Calculations with PBEsol, performed in VASP 6.6.1, provide the net spin moment per atom and degree of spin polarisation near the Fermi level of the 6 crystals of four elements shown below. The crystal structures were relaxed beforehand with PBE.

| crystal | net moment per atom (μB) | degree of spin polarisation (%) |
|---|---|---|
| Mn3CoNi2P3 (Amm2) | 0.851 | 61.1 |
| CsRbFe4As4 (Cmmm) | 0.306 | 70.4 |
| ZnCoPdPt (Pmm2) | 0.585 | 72.5 |
| TiRuPb2O6 (I4/m) | 0.203 | 95.6 |
| Sr2ZrVO6 (P4/mmm) | 0.100 | 99.8 |
| ZnCuSn2O6 (R3) | 0.100 | 100.0 |

A higher degree of spin polarisation near the Fermi level tends to go with a smaller net spin moment per atom, although the relation is not strict. Against this tendency, the net spin moment per atom of ZnCoPdPt is larger than that of CsRbFe4As4, 0.585 μB as opposed to 0.306 μB, even though ZnCoPdPt has the higher degree of spin polarisation near the Fermi level of the two (72.5 % as opposed to 70.4 %). Averaged over the 3 crystals that contain oxygen, the net spin moment per atom is 0.134 μB. The remaining crystals give a mean of 0.581 μB.

Such calculations leave open whether all the crystals listed can be made, and some exist only as theoretical structures.